Mean nearest-neighbour distances calculated for crystals of space group P-6m2

We calculated the mean nearest-neighbour distances of 9 crystals of space group P-6m2 with r2SCAN in the unnamed code. The results are collected in the table. Only the chemical formula is needed for the mean atomic mass, so it is not a result of the calculations.

\begin{tabular}{lrr}
\hline
crystal & mean nearest-neighbour distance (Å) & mean atomic mass (u) \\
\hline
ZrNi6Si3Ge3 & 2.3951 & 57 \\
ZnCu6Bi & 2.5607 & 82 \\
CaTiN2 & 2.1785 & 29 \\
HfNbN2 & 2.2263 & 75 \\
Mg2ZnO3 & 2.0066 & 27 \\
K2ZnCdAs2 & 2.8800 & 68 \\
Ta6AlGeC4 & 2.2942 & 103 \\
ZnCdO2 & 2.1282 & 52 \\
Al3Ru3W2 & 2.6616 & 94 \\
\hline
\end{tabular}

Crystals with a larger mean nearest-neighbour distance mostly have a higher mean atomic mass as well. The tendency fails for K2ZnCdAs2 and Ta6AlGeC4. Although K2ZnCdAs2 has the larger mean nearest-neighbour distance, 2.8800 Å against 2.2942 Å, its mean atomic mass of 68 u is lower than the 103 u of Ta6AlGeC4.